## Table of density of states near the Fermi level, maximum atomic spin moment and work function for films that contain nickel

This table collects calculated density of states near the Fermi level, maximum atomic spin moment and work function for 10 films that contain nickel. The method throughout is LDA, and the program is CP2K. Before these calculations, the structures had been relaxed with another method, PBEsol.

| crystal | crystal structure | film | DOS within 0.2 eV of the Fermi level (states/eV per atom) | max. spin moment of an atom (μB) | work function (eV) |
|---|---|---|---|---|---|
| Zn2NiO3(110) | – | 9 Å, Ni at the surface | 0.40 | 1.441 | 5.7 |
| MnGaNi2(100) | I4/mmm | 3.7 Å | 0.58 | 4.203 | 4.3 |
| ZrCoNiSi2(100) | I-4m2 | 3.7 Å | 0.66 | 0.000 | 4.6 |
| MnNi2Sb(110) | Heusler | 6.3 Å | 0.71 | 4.129 | 4.5 |
| FeNiB(010) | Ima2 | 5.0 Å | 0.86 | 2.846 | 3.9 |
| FeNi3B2(110) | Fmm2 | 5.4 Å | 0.88 | 2.715 | 4.8 |
| MnFeCoNi(110) | Pmm2 | 4.0 Å | 1.01 | 3.947 | 4.3 |
| Mn2CoNi(110) | P4/mmm | 6.1 Å | 1.12 | 3.769 | 4.4 |
| Fe3Ni(111) | Cu3Au type | 6.0 Å | 1.19 | 2.802 | 4.8 |
| Ni2Ag3(100) | C2/m | 3.8 Å | 1.27 | 0.506 | 4.9 |

The largest maximum atomic spin moment in the table belongs to MnGaNi2(100) (4.203 μB). The smallest maximum atomic spin moment belongs to ZrCoNiSi2(100) (0.000 μB). As a rule, crystals with a larger work function have a smaller maximum atomic spin moment, though the tendency is not strict. Compare MnNi2Sb(110) with FeNiB(010): the work function of MnNi2Sb(110) is larger (4.5 eV against 3.9 eV), while its maximum atomic spin moment is larger (4.129 μB against 2.846 μB). This runs against the tendency. For the 4 crystals that contain manganese, the mean maximum atomic spin moment comes to 4.012 μB. The remaining crystals give a mean of 1.718 μB.